The table below lists work function and mean nearest-neighbour distance for 14 films that contain silicon. These are calculated values, obtained with PBEsol using CP2K 2026.2.

| crystal | crystal structure | film | work function (eV) | mean nearest-neighbour distance (Å) |
|---|---|---|---|---|
| Co2SiGe(001) | P2_1 | 9.1 Å | 4.3 | 2.279 |
| WMo2Si6(001) | C222 | 6.6 Å | 4.6 | 2.527 |
| IrSi(001) | P2_13 | 9.5 Å | 5.0 | 2.425 |
| TiAlSi(001) | – | 7 Å, Al at the surface | 4.6 | 2.542 |
| Si3Ge4Sn2C(010) | Imm2 | 4.0 Å | 4.3 | 2.443 |
| RhSi(001) | P2_1/c | 10.2 Å | 4.9 | 2.406 |
| Ni2Ir7Ru5Si14(110) | – | 15 Å, Ni at the surface | 5.0 | 2.455 |
| ZrTiCoSi2(100) | I-4m2 | 7.6 Å | 4.1 | 2.446 |
| TaSi2(001) | Fddd | 13.0 Å | 4.5 | 2.562 |
| PtSi(001) | Pnma | 8.9 Å | 4.9 | 2.410 |
| NbSi2(0001) | – | 9 Å, Nb at the surface | 4.2 | 2.574 |
| TiMoSi(001) | – | 7 Å, Mo at the surface | 4.8 | 2.556 |
| Si2Sn3Sb5(100) | – | 15 Å, Si at the surface | 4.6 | 2.940 |
| TiPtSi2(010) | Pmn2_1 | 10.9 Å | 4.1 | 2.496 |

The mean nearest-neighbour distance is largest for Si2Sn3Sb5(100), with 2.940 Å, and smallest for Co2SiGe(001), with 2.279 Å. In this table there is no clear relation between the work function and the mean nearest-neighbour distance.